Here are 17 crystals that contain niobium with their densities of states near the Fermi level. These values come from PBE calculations run in GPAW. Before these calculations, the structures had been relaxed with a different method, r2SCAN. Unlike the other columns, the mean atomic mass is simply worked out from the formula.

\begin{tabular}{lrr}
\hline
crystal & mean atomic mass (u) & DOS within 0.2 eV of the Fermi level (states/eV per atom) \\
\hline
NbN (WC type) & 53.5 & 0.113 \\
Nb3Sn (Pm-3n) & 99.4 & 1.474 \\
TiNbSi4 (Amm2) & 42.2 & 0.428 \\
TiTaNbMo3 (Cmm2) & 101.6 & 0.967 \\
Ta2NbWC4 (P-6m2) & 85.8 & 0.656 \\
Ti3NbSi2Ge2 (Pmm2) & 54.7 & 0.536 \\
Nb2Al3CuRu4 (Amm2) & 73.5 & 0.541 \\
TiNbSi2Ge2 (F222) & 57.0 & 0.288 \\
Ta2Nb3C5 (Immm) & 70.1 & 0.344 \\
TaNbSi2 (P-6m2) & 82.5 & 0.850 \\
NbSi2 (P6\_422) & 49.7 & 0.379 \\
Ta5Nb (P2/m) & 166.3 & 1.329 \\
NbN (wurtzite) & 53.5 & 0.292 \\
TaNb3C4 (Pmmm) & 63.5 & 0.349 \\
Nb3Ir (Pm-3n) & 117.7 & 0.659 \\
NbAlC (P4/nmm) & 44.0 & 0.455 \\
TiNb2Ru3 (P4/mmm) & 89.5 & 0.972 \\
\hline
\end{tabular}

- If you sort by density of states near the Fermi level, Nb3Sn comes out on top with 1.474 states/eV per atom and NbN (WC type) at the bottom with 0.113 states/eV per atom.
- There is a general tendency for the mean atomic mass to be higher when the density of states near the Fermi level is higher, but it is a tendency, not a strict rule.
- For TiNbSi4 and TiNbSi2Ge2, the density of states near the Fermi level is 0.428 states/eV per atom and 0.288 states/eV per atom, and the mean atomic mass is 42.2 u and 57.0 u. Here the crystal with the higher density of states near the Fermi level has the lower mean atomic mass, against the tendency.